**Minimum direct gaps across crystals of space group Imma**

For 10 crystals of space group Imma, I ran HSE06 calculations in VASP 6.6.1 and collected the minimum direct gaps in the table below. All geometries come from an earlier relaxation with r2SCAN. The calculations do not produce the mean atomic mass. It is taken from the formula.

<table>
<tr><th>crystal</th><th>minimum direct gap (eV)</th><th>mean atomic mass (u)</th></tr>
<tr><td>TiSnS4</td><td>0.7</td><td>49.14</td></tr>
<tr><td>LiBiTeO6</td><td>1.6</td><td>48.83</td></tr>
<tr><td>Ca3GeS</td><td>1.1</td><td>44.98</td></tr>
<tr><td>InGaZnO4</td><td>3.4</td><td>44.85</td></tr>
<tr><td>TiSnO3</td><td>1.5</td><td>42.91</td></tr>
<tr><td>ZnAlInO4</td><td>3.9</td><td>38.74</td></tr>
<tr><td>Ca2SnO4</td><td>4.2</td><td>37.55</td></tr>
<tr><td>SrTiO3</td><td>3.3</td><td>36.70</td></tr>
<tr><td>Mg2SnO4</td><td>4.5</td><td>33.05</td></tr>
<tr><td>ScZnAlO4</td><td>5.2</td><td>28.76</td></tr>
</table>

The minimum direct gap and the mean atomic mass tend to move in opposite directions in this table. ZnAlInO4 and SrTiO3 go against this: the minimum direct gap of ZnAlInO4 is larger (3.9 eV against 3.3 eV), yet its mean atomic mass is higher (38.74 u against 36.70 u). The minimum direct gap ranges from 0.7 eV for TiSnS4 up to 5.2 eV for ScZnAlO4.